### Maximum atomic spin moment and mean nearest-neighbour distance computed for crystals of space group P3m1

For 9 crystals of space group P3m1 we calculated the maximum atomic spin moment and mean nearest-neighbour distance with rev-vdW-DF2, using VASP, and the results are collected in the table below.

| crystal | max. spin moment of an atom (μB) | mean nearest-neighbour distance (Å) |
|---|---|---|
| VGe2SbTe5 | 2.106 | 2.8758 |
| ZrVSnSe6 | 1.327 | 2.6503 |
| Cr2PtTe4Se2 | 2.809 | 2.6220 |
| CrSbCl | 3.363 | 2.5707 |
| ReSnSe2S2 | 0.815 | 2.5390 |
| TiVPtSe6 | 1.260 | 2.5344 |
| ZrVSnS6 | 1.141 | 2.5117 |
| ReMoSeS3 | 0.366 | 2.4280 |
| TiSi5SnC5 | 0.154 | 1.9839 |

The maximum atomic spin moment and the mean nearest-neighbour distance broadly rise together: a larger maximum atomic spin moment usually comes with a larger mean nearest-neighbour distance. A counterexample is CrSbCl, whose maximum atomic spin moment (3.363 μB) is larger than that of VGe2SbTe5 (2.106 μB) but whose mean nearest-neighbour distance (2.5707 Å) is smaller than the value for VGe2SbTe5 (2.8758 Å). The largest mean nearest-neighbour distance in the table belongs to VGe2SbTe5, at 2.8758 Å, while TiSi5SnC5 has the smallest, at 1.9839 Å.